**Calculated density and mean nearest-neighbour distance of crystals of four elements**

For 14 crystals of four elements we compute the density and mean nearest-neighbour distance with r2SCAN+D3(BJ) in VASP 6.6.1. The table gives the values.

| crystal | density (g/cm³) | mean nearest-neighbour distance (Å) |
|---|---|---|
| WMoTe2Se2 (P-6m2) | 8.394 | 2.626 |
| Pt4Te3Se4S (Cm) | 9.439 | 2.537 |
| AlB5P3N3 (Amm2) | 2.310 | 1.611 |
| BiSb3Te2Se4 (Cm) | 6.465 | 2.834 |
| K2CdBr2F2 (P4/mmm) | 3.433 | 2.574 |
| ZrSn3Se4S4 (P-3m1) | 5.026 | 2.631 |
| MgGa2SiO6 (P-6m2) | 4.835 | 1.812 |
| Al2InB3N6 (P-6m2) | 2.994 | 1.730 |
| ScAgP2S6 (P-31c) | 3.216 | 2.154 |
| NbMo3Se2S6 (Pm) | 5.368 | 2.431 |
| TaNb2VO10 (Pm) | 5.772 | 1.817 |
| RbKGeF6 (P3m1) | 3.951 | 2.050 |
| Ga6In2Te3Se5 (P3m1) | 5.291 | 2.532 |
| Bi2S2ICl (Pmn2_1) | 6.287 | 2.747 |

Crystals with a larger mean nearest-neighbour distance mostly have a higher density as well. K2CdBr2F2 departs from this tendency. Its mean nearest-neighbour distance is larger than that of TaNb2VO10 (2.574 Å against 1.817 Å), but its density is lower (3.433 g/cm³ against 5.772 g/cm³). The mean nearest-neighbour distance barely separates WMoTe2Se2 (2.626 Å) from ZrSn3Se4S4 (2.631 Å), while the density does: 8.394 g/cm³ against 5.026 g/cm³.